Results: lattice parameter a and minimum optical phonon frequency of crystals with the fluorite structure

The table below lists the lattice parameter a and minimum optical phonon frequency of 16 crystals with the fluorite structure, all calculated with PET-OMat-S in UPET 0.3.1.

| crystal | a (Å) | min. optical phonon at Γ (cm⁻¹) |
|---|---|---|
| NbH2 | 4.579 | 1084 |
| TiH2 | 4.428 | 1082 |
| ZrH2 | 4.807 | 1035 |
| HfH2 | 4.720 | 1002 |
| SnO2 | 5.149 | 284 |
| TiF2 | 5.193 | 283 |
| NbAl2 | 6.251 | 240 |
| TiAl2 | 6.204 | 239 |
| PtSi2 | 5.835 | 223 |
| SrF2 | 5.866 | 199 |
| NiCu2 | 5.463 | 182 |
| BaF2 | 6.282 | 172 |
| CoCu2 | 5.497 | 169 |
| SiGe2 | 6.156 | 146 |
| AuSn2 | 6.787 | 92 |
| AgSn2 | 6.792 | 65 |

Of all the entries, AgSn2 comes out with the largest lattice parameter a (6.792 Å) and TiH2 with the smallest lattice parameter a (4.428 Å). Crystals with a higher minimum optical phonon frequency mostly show a smaller lattice parameter a, with some exceptions. This does not hold for NbAl2 and CoCu2. The minimum optical phonon frequency of NbAl2 is higher (240 cm⁻¹ against 169 cm⁻¹), but its lattice parameter a of 6.251 Å is larger than the 5.497 Å of CoCu2. The mean lattice parameter a is 4.633 Å for the 4 crystals that contain hydrogen and 5.956 Å for all the others. The series TiH2 4.428 Å, ZrH2 4.807 Å, HfH2 4.720 Å changes a single element down a group, but the lattice parameter a does not move in one direction along it.